### Distance to the site's neighbours and change in volume per atom results for sodium-doped crystals

The following distance to the site's neighbours and change in volume per atom values were obtained from MACE calculations with MACE-MPA-0+D3(BJ). The set comprised 10 sodium-doped crystals.

```
crystal     crystal structure                      defect  mean distance to neighbours (Å)  change in volume (%)
KB3H3                   Fm-3m  Na-doped, cell of 56 atoms                             3.04                  -1.9
InSe                    P-6m2  Na-doped, cell of 32 atoms                             2.93                  -0.9
Ba4Zr3O10              I4/mmm  Na-doped, cell of 34 atoms                             2.87                  -0.7
InSb              zinc blende  Na-doped, cell of 32 atoms                             2.85                   0.3
Cs2AgBiBr6              Fm-3m  Na-doped, cell of 40 atoms                             2.85                   0.4
BaTiO3                    R3m  Na-doped, cell of 45 atoms                             2.85                  -1.4
Li5CuCl6                 P3m1  Na-doped, cell of 36 atoms                             2.63                   1.9
ZrO2                 P4_2/nmc  Na-doped, cell of 24 atoms                             2.36                   1.1
MgO                 rock salt  Na-doped, cell of 32 atoms                             2.24                   3.2
Mg2ZnO3                 P-3m1  Na-doped, cell of 24 atoms                             2.23                   1.9
```

- Of all entries, Na-doped KB3H3 had the largest distance to the site's neighbours (3.04 Å) and Na-doped Mg2ZnO3 the smallest (2.23 Å).
- As a rule, where the distance to the site's neighbours was larger, the change in volume per atom was smaller.
- Against the tendency, Na-doped Ba4Zr3O10 shows a larger distance to the site's neighbours than Na-doped BaTiO3 (2.87 Å vs. 2.85 Å), while its change in volume per atom is larger (-0.7 % vs. -1.4 %).